Below are maximum zone-centre phonon frequency without LO shift, minimum optical phonon frequency and transverse speed of sound of 14 crystals of four elements. All values come from PET-MAD-S 1.6 calculations in UPET 0.3.1.

| crystal | max. phonon at Γ, no LO shift (cm⁻¹) | min. optical phonon at Γ (cm⁻¹) | transverse speed of sound (km/s) |
|---|---|---|---|
| NaIn3Sb2Te2 (P-4m2) | 193.43 | 26.7 | 1.113 |
| InCu2Au2Sn (I4mm) | 174.28 | 37.9 | 1.396 |
| NaAsTeSe (R3m) | 219.75 | 33.2 | 1.667 |
| CdHg2SnS4 (Pmmm) | 238.78 | -74.8 | 1.782 |
| Ca3BBr3N2 (R32) | 1744.10 | 51.9 | 2.061 |
| LuTa4AgO12 (P-1) | 850.92 | 55.8 | 2.531 |
| AlIn2AsP2 (Cm) | 408.51 | 65.5 | 2.772 |
| YGaIn4N6 (Cm) | 618.18 | 97.3 | 2.889 |
| Ga5SbAsP3 (R3m) | 372.38 | 44.3 | 2.983 |
| HfTi2TaSi8 (Pm) | 454.01 | 113.4 | 3.900 |
| Zr2TaC2N (I4/mmm) | 561.23 | 113.5 | 4.054 |
| ZrVCN (P4/mmm) | 615.98 | -53.5 | 4.857 |
| YSc4InN6 (C2/m) | 617.45 | 132.8 | 4.929 |
| B4SbAsP2 (Cm) | 766.28 | 135.7 | 5.130 |

Of the crystals listed, B4SbAsP2 has the highest transverse speed of sound (5.130 km/s) and NaIn3Sb2Te2 the lowest transverse speed of sound (1.113 km/s). The transverse speed of sound and the minimum optical phonon frequency largely follow each other: a higher transverse speed of sound usually comes with a higher minimum optical phonon frequency. Against this tendency, ZrVCN has a higher transverse speed of sound than LuTa4AgO12 (4.857 km/s against 2.531 km/s) and still a lower minimum optical phonon frequency (-53.5 cm⁻¹ against 55.8 cm⁻¹). ZrVCN and YSc4InN6 have nearly the same transverse speed of sound (4.857 km/s and 4.929 km/s) but clearly different minimum optical phonon frequency (-53.5 cm⁻¹ and 132.8 cm⁻¹).

Negative frequencies in the table denote imaginary modes, so the structure is not stable in this form.